Table of substitution energy, change in volume per atom, density of states near the Fermi level and distance to the site's neighbours for point defects in crystals that contain silver

The table lists the substitution energy, change in volume per atom, density of states near the Fermi level and distance to the site's neighbours of 10 point defects in crystals that contain silver, as calculated with PBEsol in VASP 6.6.1.

```
crystal,crystal structure,defect,substitution energy (eV),change in volume (%),DOS within 0.4 eV of the Fermi level (states/eV per atom),mean distance to neighbours (Å)
AlAgTe2,P3m1,"Pb-doped, cell of 36 atoms",0.53,2.321,0.2,3.03
Al4Ag,P-6m2,"Sn-doped, cell of 40 atoms",0.63,1.655,0.4,2.93
Zr2Ag,I4/mmm,"Pb-doped, cell of 27 atoms",0.13,1.403,0.9,3.11
Ag3As,P6_3cm,"Se-doped, cell of 24 atoms",-0.01,0.750,0.3,2.93
TaAgS3,Cmcm,"As-doped, cell of 30 atoms",1.65,0.540,0.1,2.53
SrAg4BiSb,R3m,"Mg-doped, cell of 28 atoms",-0.61,0.536,0.2,3.14
Zr3Ag,P4/mmm,"Cd-doped, −1% biaxial strain in the (001) plane, cell of 32 atoms",-0.41,0.330,1.2,3.08
YAgGe,P-62m,"Si-doped, cell of 27 atoms",0.16,-0.304,0.2,2.86
CaGaAgSb2,P3m1,"In-doped, cell of 30 atoms",2.07,-0.464,0.3,3.48
InAg3,Cmmm,"Pt-doped, +0.5% biaxial strain in the (110) plane, cell of 32 atoms",-0.46,-0.619,0.3,2.90
```

The substitution energy cannot be told from the change in volume per atom here, since no clear relation between the two is found. Of all crystals in the table, Mg-doped SrAg4BiSb has the lowest substitution energy (-0.61 eV) and In-doped CaGaAgSb2 the highest (2.07 eV). Although the change in volume per atom is nearly the same for As-doped TaAgS3 (0.540 %) and Mg-doped SrAg4BiSb (0.536 %), their substitution energy is not: 1.65 eV for As-doped TaAgS3, -0.61 eV for Mg-doped SrAg4BiSb.

All defects are taken as neutral. Their energies are given for atoms exchanged with the pure elements.